**Crystals that contain bismuth: density, longitudinal speed of sound and Young's modulus**

For 14 crystals that contain bismuth, density, longitudinal speed of sound and Young's modulus were calculated with PET-OMat-S in UPET 0.3.1 and are tabulated below.

\begin{tabular}{lrrrr}
\hline
crystal & structure & density (g/cm³) & longitudinal speed of sound (km/s) & Young's modulus (GPa) \\
\hline
NaBiPI & R3m & 5.376 & 3.057 & 40 \\
PdBiSb & P-1 & 9.713 & 2.793 & 42 \\
AlIn3Bi2As2 & Cm & 5.934 & 3.384 & 54 \\
Al2In3Bi2As3 & R3m & 5.569 & 3.563 & 54 \\
Ga4In4BiSb3As4 & R3m & 5.535 & 3.750 & 64 \\
CeCuBi & half-Heusler & 8.806 & 3.326 & 68 \\
AlGaBiP & P1 & 5.235 & 4.068 & 69 \\
Ca3Ag3BiP2 & P-6 & 5.858 & 4.031 & 77 \\
NiPdBi2 & P-3m1 & 11.290 & 3.386 & 84 \\
YFeBi2O6 & R3 & 7.555 & 4.259 & 91 \\
Ru4BiP & P4mm & 10.918 & 4.236 & 101 \\
CoBi & NiAs type & 11.720 & 3.551 & 115 \\
AlRuBi2O6 & R-3 & 8.940 & 4.865 & 157 \\
Sr2GaBiO6 & Fm-3m & 6.647 & 5.740 & 176 \\
\hline
\end{tabular}

The Young's modulus is highest for Sr2GaBiO6, at 176 GPa, and lowest for NaBiPI, at 40 GPa. Crystals with a higher longitudinal speed of sound mostly have a higher Young's modulus as well. AlGaBiP and CoBi run against this trend. The longitudinal speed of sound of AlGaBiP is higher (4.068 km/s against 3.551 km/s), but its Young's modulus is lower (69 GPa against 115 GPa). Despite similar longitudinal speeds of sound, 3.563 km/s and 3.551 km/s, the Young's modulus of Al2In3Bi2As3 (54 GPa) differs clearly from that of CoBi (115 GPa). The mean Young's modulus is 141 GPa for the 3 crystals that contain oxygen and 70 GPa for all others.